**Computed density and band gap of selected crystals that contain strontium**

For 12 crystals that contain strontium, the density and band gap were computed with vdW-DF-C09, using SIESTA 5.4.2. The results are given in the table.

```
crystal        structure  density (g/cm³)  band gap (eV)
SrHfPt2             Amm2            12.99            0.0
Sr3CaZn2W2O12         P1             6.73            3.1
SrRuO3              Imma             6.53            0.0
Sr2ZrHfO6         P4/mmm             6.44            3.4
Sr4Bi3             I-43d             6.42            0.0
SrIF              P4/nmm             5.20            4.2
SrBrF             P4/nmm             4.95            5.4
SrPbCl4           P4/nmm             4.70            2.9
SrClF             P4/nmm             4.14            6.2
Sr2CuS3             Immm             4.02            0.0
Sr4Ca4GeSn3           Pm             3.97            0.3
SrAl2Si2           P-3m1             2.94            0.0
```

- For this set of crystals, the band gap does not follow the density in any obvious way.
- Down the group, the density rises steadily: SrClF 4.14 g/cm³, SrBrF 4.95 g/cm³, SrIF 5.20 g/cm³.
- Although the density of Sr2ZrHfO6 (6.44 g/cm³) is close to that of Sr4Bi3 (6.42 g/cm³), their band gaps differ clearly, at 3.4 eV and 0.0 eV.
- The density ranges from 2.94 g/cm³ for SrAl2Si2 to 12.99 g/cm³ for SrHfPt2.